Here you'll find 7 crystals that contain molybdenum. For each, the effective electron mass and volume per atom were calculated with rVV10 in the unnamed plane-wave code.

```
crystal     structure  electron mass (mₑ)  volume per atom (Å³)
W3MoSe8         P-6m2                0.59                 21.36
Mo4Te7Se           Pm                0.64                 25.96
Mo4Te5S3           Cm                0.68                 23.80
Mo4Te3S5           Cm                0.74                 21.58
WMo3Te6Se2       P3m1                0.87                 25.22
WMo3O12            Pm                0.96                 12.89
WMo3S12            Pm                2.16                 24.89
```

Knowing the volume per atom of a crystal here doesn't tell you much about its effective electron mass.